Here we look at 6 crystals of space group Imm2 that contain germanium. Their lattice parameter b, band gap and lattice parameter a, given in the table, come from calculations with revTPSS carried out in VASP.

| crystal | b (Å) | band gap (eV) | a (Å) |
|---|---|---|---|
| Hf2SiGeO8 | 6.54 | 2.4 | 6.455 |
| Zr2SiGeO8 | 6.56 | 2.3 | 6.473 |
| SiGeSn2O8 | 6.50 | 1.7 | 6.460 |
| Ti3VSi4Ge4 | 9.13 | 0.0 | 4.581 |
| VMo3Si4Ge4 | 9.13 | 0.0 | 4.562 |
| VW3Si4Ge4 | 9.13 | 0.0 | 4.563 |

There is a general tendency for the lattice parameter b to be smaller in crystals whose band gap is larger, even if not every pair follows it. One exception is Hf2SiGeO8 compared with SiGeSn2O8. Its band gap of 2.4 eV exceeds the 1.7 eV of SiGeSn2O8, while its lattice parameter b of 6.54 Å is larger than the 6.50 Å of SiGeSn2O8. Averaging the band gap over the 3 crystals that contain vanadium gives 0.0 eV, compared with 2.1 eV for the rest.